Listed below are 16 films that contain chromium with their mean nearest-neighbour distance, surface energy and maximum atomic spin moment, each worked out in GPAW with PBEsol.

| crystal | crystal structure | film | mean nearest-neighbour distance (Å) | surface energy (J/m²) | max. spin moment of an atom (μB) |
|---|---|---|---|---|---|
| CrPtSb2(10-10) | P-3m1 | 14.3 Å | 2.700 | 0.83 | 3.0 |
| CrCo2Si(110) | Heusler | 7.9 Å | 2.334 | 2.44 | 2.4 |
| HfTaCrN3(010) | Imm2 | 8.7 Å | 2.093 | 1.23 | 2.3 |
| CrSn2(0001) | P6_222 | 5.0 Å | 2.809 | 0.59 | 3.3 |
| TiCrSe2(11-20) | P-3m1 | 7.1 Å | 2.483 | 0.74 | 3.3 |
| KCrS2(11-20) | R-3m | 5.4 Å | 2.469 | 0.60 | 2.8 |
| CrCdTe2(010) | R3m | 8.9 Å | 2.681 | 0.22 | 3.3 |
| CrPbO4(010) | Cmmm | 6.7 Å | 1.949 | 0.50 | 1.8 |
| CrCuSe2(11-20) | R3m | 3.7 Å | 2.354 | 0.47 | 2.8 |
| Cr2AlB2(100) | Cmmm | 7.3 Å | 2.001 | 3.66 | 1.9 |
| CrB(001) | Cmcm | 5.8 Å | 1.930 | 4.28 | 1.2 |
| CrCuS2(11-20) | R3m | 5.2 Å | 2.238 | 0.78 | 2.8 |
| HfTiCrN3(010) | Imm2 | 6.5 Å | 2.076 | 1.40 | 2.6 |
| CrPtTe4(10-10) | P-3m1 | 3.4 Å | 2.625 | 0.50 | 3.3 |
| ZnCrTe2(11-20) | R-3m | 3.9 Å | 2.586 | 0.48 | 3.4 |
| VCr2O6(001) | P4_2/mnm | 17.1 Å | 1.838 | 1.54 | 2.2 |

If you sort the crystals by maximum atomic spin moment, the mean nearest-neighbour distance generally climbs along with it, if not at every single step. ZnCrTe2(11-20) goes against this: its maximum atomic spin moment is larger than that of CrPtSb2(10-10) (3.4 μB against 3.0 μB), yet its mean nearest-neighbour distance is smaller (2.586 Å against 2.700 Å). The mean maximum atomic spin moment is 3.3 μB among the 3 crystals that contain tellurium, compared with 2.5 μB among the rest. Of all the crystals in the table, ZnCrTe2(11-20) has the largest maximum atomic spin moment at 3.4 μB, while CrB(001) has the smallest maximum atomic spin moment at 1.2 μB.